**Values of volume per atom and formation energy for crystals of space group P3m1 that contain bromine**

Calculated volume per atom and formation energy are given here for 7 crystals of space group P3m1 that contain bromine. The method is PET-OMat-S+D3(BJ), and the program is UPET 0.3.1.

| crystal | volume per atom (Å³) | formation energy (eV/atom) |
|---|---|---|
| Zn2BrCl3 | 22.2 | -1.26 |
| AgAuBr2 | 26.3 | -0.21 |
| Mg2BrCl3 | 23.0 | -2.05 |
| Cd2AsBr | 31.1 | -0.33 |
| Zn4P2IBr | 24.3 | -0.38 |
| Zn2PBr | 23.4 | -0.42 |
| TiPBr | 20.8 | -0.90 |

- The volume per atom ranges from 20.8 Å³ for TiPBr to 31.1 Å³ for Cd2AsBr.
- Crystals with a larger volume per atom mostly have a higher formation energy as well. The rule has exceptions.
- Compare Mg2BrCl3 with TiPBr. The volume per atom of Mg2BrCl3 is larger: 23.0 Å³ against 20.8 Å³. The formation energy of Mg2BrCl3 is lower: -2.05 eV/atom against -0.90 eV/atom.